This table covers minimum direct gaps for 15 crystals that contain oxygen. The numbers come from calculations. They were run in VASP with PW91. The geometries were not relaxed in this step. They had been relaxed with PBE before. The mean atomic mass is known from the formula alone. The calculations do not produce it.

```
crystal	structure	mean atomic mass (u)	minimum direct gap (eV)
HfSiO4	I4_1/a	45	4.9
HfO2	Pca2_1	70	4.5
ZrHfSi2O8	Pm	38	4.3
ZrO2	P4_2/nmc	41	4.2
Ba2LaNbO6	C2/m	60	3.2
GeO2	P4_12_12	35	3.1
Na3NbO8	I-42m	24	2.8
Ba2HfTiO6	Pmm2	60	2.8
Ge2N2O	Cmc2_1	38	2.6
BaSnO2	R3m	72	2.4
Zn4SiGeO8	I-4	35	2.3
WGeO5	I4mm	48	2.1
Cs6Cl4O	R-3c	87	2.1
Zn3SO2	Imm2	43	0.5
MgZnCd2O4	P3m1	47	0.4
```

- There is no clear trend between the mean atomic mass and the minimum direct gap. High and low values are mixed.
- Consider the crystals that contain zinc. There are 3 of them. On average their minimum direct gap is 1.1 eV, against 3.2 eV for the others.
- HfSiO4 has the largest minimum direct gap in the table, at 4.9 eV. MgZnCd2O4 has the smallest, at 0.4 eV.

Not all of these crystals may be possible to make. Calculations of this kind cannot tell. Some are known only on paper.